Computed lattice parameter a and density of states near the Fermi level of crystals of space group F-43m that contain copper

The table lists the lattice parameter a and density of states near the Fermi level of 10 crystals of space group F-43m that contain copper, calculated with PBE in SIESTA.

| crystal | a (Å) | DOS within 0.2 eV of the Fermi level (states/eV per atom) |
|---|---|---|
| BaInCuH6 | 7.806 | 0.130 |
| AlCu2Ag | 6.077 | 0.268 |
| BaAlCuH6 | 7.561 | 0.073 |
| Cu2Te | 6.130 | 0.205 |
| InNiCu2 | 6.053 | 0.435 |
| NiCu2Sn | 6.085 | 0.396 |
| Cu2AgBi | 6.619 | 0.352 |
| NiCuPdSn | 6.195 | 0.541 |
| AlNiCu2 | 5.769 | 0.409 |
| BaGaCuH6 | 7.557 | 0.125 |

The data showed a general tendency for the lattice parameter a to be smaller where the density of states near the Fermi level was higher. Against this tendency, the density of states near the Fermi level of NiCuPdSn (0.541 states/eV per atom) exceeded that of AlCu2Ag (0.268 states/eV per atom), while the lattice parameter a of NiCuPdSn, at 6.195 Å, was larger than that of AlCu2Ag, at 6.077 Å.